### Computed mean nearest-neighbour distance, surface energy and work function for films that contain platinum

Calculated values of mean nearest-neighbour distance, surface energy and work function for 19 films that contain platinum are collected in the table. All calculations used PBE and were run in GPAW.

| crystal | crystal structure | film | mean nearest-neighbour distance (Å) | surface energy (J/m²) | work function (eV) |
|---|---|---|---|---|---|
| PdPtSi2(010) | P2_1/m | 5.3 Å | 2.41 | 1.34 | 4.7 |
| AlPt(001) | P2_13 | 4.9 Å | 2.53 | 1.36 | 4.7 |
| NiPtGe2(010) | Pmc2_1 | 12.1 Å | 2.42 | 1.55 | 4.7 |
| LaPt2Si2(100) | P4/nmm | 6.5 Å | 2.58 | 1.22 | 4.0 |
| Pt4SiGe(010) | C2/m | 6.0 Å | 2.44 | 1.33 | 4.9 |
| LuPtBi(110) | half-Heusler | 4.7 Å | 2.72 | 0.93 | 3.6 |
| YPt2Si2(100) | P4/nmm | 4.2 Å | 2.49 | 1.32 | 4.3 |
| Al4CuPt(100) | I422 | 9.2 Å | 2.52 | 1.28 | 4.2 |
| CuPtSn2(010) | Pnnm | 14.3 Å | 2.67 | 0.82 | 4.3 |
| CuPt(10-10) | R-3m | 4.7 Å | 2.56 | 1.74 | 5.2 |
| CoPtW2P2(100) | Pmn2_1 | 4.0 Å | 2.36 | 1.80 | 5.0 |
| TiPtSi2(100) | Pmn2_1 | 6.1 Å | 2.51 | 1.07 | 4.6 |
| VPt3(111) | Cu3Au type | 4.5 Å | 2.55 | 1.59 | 5.4 |
| PtBiTe(001) | P2_13 | 10.1 Å | 2.73 | 0.38 | 4.3 |
| Cu2PdPt(010) | C2/m | 8.2 Å | 2.60 | 1.72 | 4.8 |
| NiPtSi2(100) | Pmn2_1 | 7.0 Å | 2.32 | 1.57 | 4.8 |
| PtSi(010) | Pnma | 3.6 Å | 2.46 | 1.09 | 5.1 |
| Rb2PtS2(100) | Immm | 5.5 Å | 2.68 | 0.80 | 3.3 |
| Pt2Ge(10-10) | P-62m | 17.7 Å | 2.51 | 1.26 | 5.0 |

Ordered by work function, the crystals fall roughly into the same order of surface energy. PtSi(010) is an exception: its work function is larger than that of AlPt(001) (5.1 eV against 4.7 eV), yet its surface energy is lower (1.09 J/m² against 1.36 J/m²).